### Table of band gaps: crystals that contain nitrogen

For 18 crystals that contain nitrogen, the table shows band gaps. These are results of G0W0@r2SCAN calculations run in VASP. Relaxation of the structures was done first, with r2SCAN. Mean atomic mass is taken from the formula rather than calculated.

| crystal | structure | band gap (eV) | mean atomic mass (u) |
|---|---|---|---|
| Hf2CN4 | P-3m1 | 3.60 | 60.7 |
| ZnWN2 | P6_3/mmc | 0.74 | 69.3 |
| MgZnW2N4 | Imm2 | 1.05 | 64.2 |
| Al4PN3 | Pm-3m | 1.89 | 22.6 |
| GaAl3N4 | P-43m | 4.92 | 25.8 |
| Sc2AlIn2N5 | R3m | 2.05 | 41.7 |
| Al2Ga3N5 | Imm2 | 3.97 | 33.3 |
| BaCN2 | R-3m | 4.67 | 44.3 |
| AsNO | Cc | 4.82 | 35.0 |
| MgCN2 | R-3m | 6.51 | 16.1 |
| CuBC4N4 | P-43m | 5.17 | 17.8 |
| AlN | rock salt | 6.70 | 20.5 |
| AlIn2N3 | Imm2 | 1.50 | 49.8 |
| PNO | Cc | 7.75 | 20.3 |
| Sc2GaIn2N5 | R-3m | 2.57 | 45.9 |
| AlGa4In3N8 | Pm | 1.74 | 47.6 |
| LaN | rock salt | 0.29 | 76.5 |
| GaN | rock salt | 1.71 | 41.9 |

On the whole, the mean atomic mass is lower where the band gap is larger. Not every pair follows the tendency. Hf2CN4 has a larger band gap than GaN (3.60 eV and 1.71 eV), but its mean atomic mass is higher (60.7 u and 41.9 u). Among the crystals, the 4 that contain carbon average 4.99 eV in band gap. The others average 2.98 eV. PNO has the largest band gap in the table, at 7.75 eV, and LaN the smallest, at 0.29 eV.